Values of work function and density of states near the Fermi level were computed with LDA in GPAW for 10 films that contain silicon. They are listed below. The crystal structures had been relaxed with PBEsol before these calculations.

| crystal | crystal structure | film | work function (eV) | DOS within 0.2 eV of the Fermi level (states/eV per atom) |
|---|---|---|---|---|
| Zr2Si(101) | I4/mcm | 10.3 Å | 3.591 | 0.80 |
| Si3C(11-20) | R3m | 9.9 Å | 4.803 | 0.30 |
| PdPtSiGe(010) | P2_1/m | 3.6 Å | 4.916 | 0.63 |
| ZrPtSi2(100) | Pmn2_1 | 8.1 Å | 4.394 | 0.37 |
| WSi2(110) | I4/mmm | 11.4 Å | 4.591 | 0.47 |
| TiCuSi(001) | – | 9 Å, Si at the surface | 3.707 | 0.73 |
| Ba3AgPt2Si3(001) | – | 10 Å, Ag at the surface | 3.214 | 0.46 |
| CoNiSiGe(001) | – | 9 Å, Co at the surface | 4.737 | 0.46 |
| NiSi2(111) | fluorite | 9.3 Å | 4.676 | 0.33 |
| TiRu2SiGe2(001) | – | 12 Å, Si at the surface | 5.147 | 0.47 |

The values show no clear connection between density of states near the Fermi level and work function. The work function ranges from 3.214 eV for Ba3AgPt2Si3(001) to 5.147 eV for TiRu2SiGe2(001).